# Results for crystals that contain aluminium: effective electron mass, effective hole mass and minimum direct gap

The table below lists the effective electron mass, effective hole mass and minimum direct gap of 14 crystals that contain aluminium, calculated with AM05 in VASP 6.6.1. The crystal structures had been relaxed with r2SCAN before these calculations. The mean atomic mass needed no calculation beyond the formula.

```
crystal             electron mass (mₑ)  hole mass (mₑ)  minimum direct gap (eV)  mean atomic mass (u)
SrZrAl2O6 (I-42m)                  1.3            0.99                    2.808                    33
Al3AsP2 (P-4m2)                    0.3            0.33                    1.415                    36
Al3In2As3P2 (R3m)                  0.1            0.22                    0.869                    60
AlGa2As2P (P3m1)                   0.1            0.15                    1.059                    58
Al3CuP2Se2 (P-4m2)                 0.4            0.55                    0.970                    46
SrHfAl2O6 (I-42m)                  1.2            0.98                    3.235                    42
SrTiAl2O6 (I-42m)                  1.3            1.02                    1.624                    29
GaAlN2 (Cm)                        0.2            0.59                    2.988                    31
AlInCdTe2S2 (C2)                   0.2            0.35                    1.147                    82
La2ScAlSe6 (Fm-3m)                 0.5            0.41                    0.809                    82
CaAlNO (Pmc2_1)                    0.4            1.20                    2.393                    24
AlInBP3 (Cm)                       0.3            0.27                    0.717                    41
AlInBAs3 (Cm)                      0.3            0.13                    0.512                    63
AlCdNO (Pmc2_1)                    0.2            1.04                    1.565                    42
```

In most cases, the crystals with the larger effective hole mass also showed the larger minimum direct gap. AlCdNO and GaAlN2 went against the tendency. The effective hole mass was larger for AlCdNO (1.04 mₑ) than for GaAlN2 (0.59 mₑ), while the minimum direct gap of AlCdNO (1.565 eV) was smaller than that of GaAlN2 (2.988 eV). Taking only the 3 crystals that contain strontium gave a mean minimum direct gap of 2.556 eV. The other crystals averaged 1.313 eV.